Volume per atom and density across elemental crystals

For each of 13 elemental crystals, we calculated the volume per atom and density with BLYP, using GPAW 26.7.0.

| crystal | volume per atom (Å³) | density (g/cm³) |
|---|---|---|
| Sn (diamond) | 39.16 | 5.03 |
| Bi (bcc) | 34.12 | 10.17 |
| Mg (Fm-3m) | 29.37 | 1.37 |
| Zr (hcp) | 24.10 | 6.29 |
| Mg (I4/mmm) | 23.69 | 1.70 |
| Si (diamond) | 21.19 | 2.20 |
| Ag (fcc) | 19.26 | 9.30 |
| Nb (bcc) | 18.82 | 8.20 |
| Pd (fcc) | 16.37 | 10.79 |
| Ru (hcp) | 14.35 | 11.70 |
| Fe (bcc) | 11.78 | 7.87 |
| C (P6_3/mmc) | 5.82 | 3.43 |
| C (diamond) | 5.81 | 3.43 |

The highest density in the table, 11.70 g/cm³, is found for Ru. At the other end, Mg (Fm-3m) has the lowest density, 1.37 g/cm³. Set against the volume per atom, the density of these crystals shows no evident trend. It helps to recall that density is mean atomic mass divided by volume per atom. In units of u and Å³ this ratio is multiplied by 1.6605 to obtain g/cm³. With almost equal volume per atom, 24.10 Å³ for Zr and 23.69 Å³ for Mg (I4/mmm), the two crystals still differ clearly in density: 6.29 g/cm³ and 1.70 g/cm³.